Minimum direct gaps of crystals of space group R-3m that contain chlorine

These 6 crystals of space group R-3m that contain chlorine are listed with their minimum direct gaps, which we calculated with r2SCAN in GPAW. Structure relaxation was done first, with PBEsol, and the values here build on those structures. No calculation is needed for the mean atomic mass, since the formula fixes it.

| crystal | mean atomic mass (u) | minimum direct gap (eV) |
|---|---|---|
| Li4NCl | 12.9 | 2.49 |
| Li4PCl | 15.7 | 1.20 |
| Li4AsCl | 23.0 | 0.82 |
| LiAgCl2 | 46.4 | 3.71 |
| CsLaCl4 | 68.9 | 4.86 |
| CsLuCl4 | 74.9 | 5.46 |

- The minimum direct gap spans from Li4AsCl, at 0.82 eV, to CsLuCl4, at 5.46 eV.
- A larger minimum direct gap usually comes with a higher mean atomic mass here, with some exceptions.
- Li4NCl breaks this: its minimum direct gap is larger than that of Li4AsCl, 2.49 eV against 0.82 eV, yet its mean atomic mass is lower, 12.9 u against 23.0 u.
- Moving down the group, the minimum direct gap drops step by step: Li4NCl 2.49 eV, Li4PCl 1.20 eV, Li4AsCl 0.82 eV.